## Change in volume per atom, distance to the site's neighbours and density of states near the Fermi level computed for point defects in crystals that contain tin

What follows are calculated change in volume per atom, distance to the site's neighbours and density of states near the Fermi level for 9 point defects in crystals that contain tin. I did the calculations in VASP at the r2SCAN level.

```
crystal    crystal structure                      defect  change in volume (%)  mean distance to neighbours (Å)  DOS within 0.4 eV of the Fermi level (states/eV per atom)
Si4GeSn3                  P2                      25% Bi                 10.52                            2.797                                                      0.174
Cs4Au7Sn2               R-3m  In-doped, cell of 26 atoms                  0.31                            2.750                                                      0.235
Si2GeSn                 P3m1                    12.5% In                  2.82                            2.669                                                      0.148
Cu3Sn               P6_3/mmc                    16.7% Pb                  1.23                            2.808                                                      0.252
Si3GeSnC3                 Pm                     16.7% B                  1.68                            2.007                                                      0.064
In2Ag3Sn              P4/mmm  Cd-doped, cell of 24 atoms                 -0.60                            3.041                                                      0.318
NaSn5                P-42_1m  Sb-doped, cell of 24 atoms                 -0.04                            3.388                                                      0.219
Cu2AuSn                 Amm2                    6.25% Li                 -0.26                            2.801                                                      0.281
Si7Ge3Sn2               P3m1  Bi-doped, cell of 36 atoms                  0.71                            2.658                                                      0.178
```

I see a general trend: a larger change in volume per atom usually comes with a lower density of states near the Fermi level. One case that goes against this is Si4GeSn3 with 25% Bi and Si3GeSnC3 with 16.7% B: Si4GeSn3 with 25% Bi has the larger change in volume per atom of the two (10.52 % against 1.68 %), yet its density of states near the Fermi level of 0.174 states/eV per atom is higher than the 0.064 states/eV per atom of Si3GeSnC3 with 16.7% B. Cu3Sn with 16.7% Pb is another exception: its change in volume per atom is larger than that of Sb-doped NaSn5 (1.23 % against -0.04 %), yet its density of states near the Fermi level is higher (0.252 states/eV per atom against 0.219 states/eV per atom).